## Table: band gaps for crystals that contain magnesium

The table lists band gaps for 20 crystals that contain magnesium, calculated with revPBE+D3(BJ) in Quantum ESPRESSO. The geometries are those relaxed beforehand with PBEsol. The atomic mass column needs no calculation. Each value derives from the formula.

```
crystal              mean atomic mass (u)  band gap (eV)
MgPbSeS (R3m)                       85.63          0.838
MgSiN2 (P3m1)                       20.10          1.659
MgZnO2 (P-4m2)                      30.42          2.124
MgZnSi2N4 (Pc)                      25.24          3.647
MgZn4CdO6 (C2)                      41.19          0.912
MgZn (Amm2)                         44.84          0.000
Mg5Hg (P2/m)                        53.69          0.000
Mg4Zn3O7 (R3m)                      28.95          2.506
Mg2SiO4 (spinel)                    20.10          5.186
MgCd5O6 (C2)                        56.86          0.269
MgZn2Cd3O6 (C2)                     49.02          0.467
Mg3Zn2HgO6 (C2)                     41.69          1.099
Mg5Zn (P2/m)                        31.15          0.000
MgZnCd4O6 (C2)                      52.94          0.337
MgSiN2 (Pna2_1)                     20.10          4.236
MgZnO2 (Ima2)                       30.42          2.043
Mg2Cd4Te3Se3 (P3m1)                 93.16          0.617
BaLi2MgAsPO8 (P3)                   29.24          4.609
MgGeN2 (R3m)                        31.24          0.338
Mg3Te2S (P-3m1)                     60.03          0.497
```

Splitting the table gives a mean band gap of 3.682 eV for the 4 crystals that contain silicon and 1.041 eV for the rest. Sorting by band gap roughly reverses the order by mean atomic mass: the larger the band gap, the lower the mean atomic mass, on the whole. Compare MgPbSeS with Mg5Zn: the band gap of MgPbSeS is larger at 0.838 eV (against 0.000 eV), but its mean atomic mass of 85.63 u is higher than the 31.15 u of Mg5Zn. Another case: Mg2Cd4Te3Se3 shows a larger band gap than MgZn does (0.617 eV and 0.000 eV), and still its mean atomic mass, at 93.16 u, is higher than the 44.84 u of MgZn.